All 19 point defects in crystals that contain zinc in the table were run with MACE-MPA-0 in MACE 0.3.16, and the columns give change in volume per atom and distance to the site's neighbours.

| crystal | crystal structure | defect | change in volume (%) | mean distance to neighbours (Å) |
|---|---|---|---|---|
| MgZn4CuO6 | P3m1 | 8.33% Al | -0.443 | 1.8137 |
| MgZnO2 | Pm | 12.5% N | 1.579 | 2.0018 |
| MgZn2CdO4 | P3m1 | Cu-doped, cell of 32 atoms | -0.229 | 2.0415 |
| ScZnInO4 | R3m | 25% Li | -0.083 | 2.1048 |
| Mg3ZnO4 | R-3m | H-doped, cell of 72 atoms | 0.669 | 2.2145 |
| Mg2ZnCdO4 | R3m | In-doped, cell of 32 atoms | 0.569 | 2.3046 |
| Mg4ZnO5 | C2/m | 20% F | 6.893 | 2.3623 |
| Zn8SeS7 | P3m1 | 4.17% Li | 0.675 | 2.4092 |
| ZnHg6Te6Se | R3m | 5.56% P | -1.822 | 2.4510 |
| Cu2ZnSnSe4 | I-42m | Li-doped, cell of 40 atoms | 0.499 | 2.5153 |
| Zn3Cd2Te3Se2 | R3m | 16.7% P | -3.498 | 2.5306 |
| ZnSe | wurtzite | Sb-doped, +2% biaxial strain in the (0001) plane, cell of 36 atoms | 0.731 | 2.5732 |
| Zn2CdSe3 | P3m1 | Te-doped, cell of 24 atoms | 1.990 | 2.6430 |
| Zn2SeS | P3m1 | 25% Sb | 2.166 | 2.6467 |
| Zn2Cd5S7 | R3m | 14.3% As | 1.464 | 2.6765 |
| Zn | hcp | Ni-doped, cell of 36 atoms | -4.019 | 2.6818 |
| TiZnPd2 | P4/mmm | 12.5% Mn | -0.114 | 2.7586 |
| ZnTe | zinc blende | Cd-doped, cell of 32 atoms | 1.329 | 2.8396 |
| Li3Zn | Fm-3m | Bi-doped, cell of 32 atoms | 3.152 | 2.8955 |

Of all entries, Mg4ZnO5 with 20% F shows the largest change in volume per atom, 6.893 %, and Ni-doped Zn the smallest, -4.019 %. There's no obvious connection between distance to the site's neighbours and change in volume per atom in these numbers. Averaged over the 3 crystals that contain tellurium, the change in volume per atom is -1.330 %, compared with 0.969 % for the rest.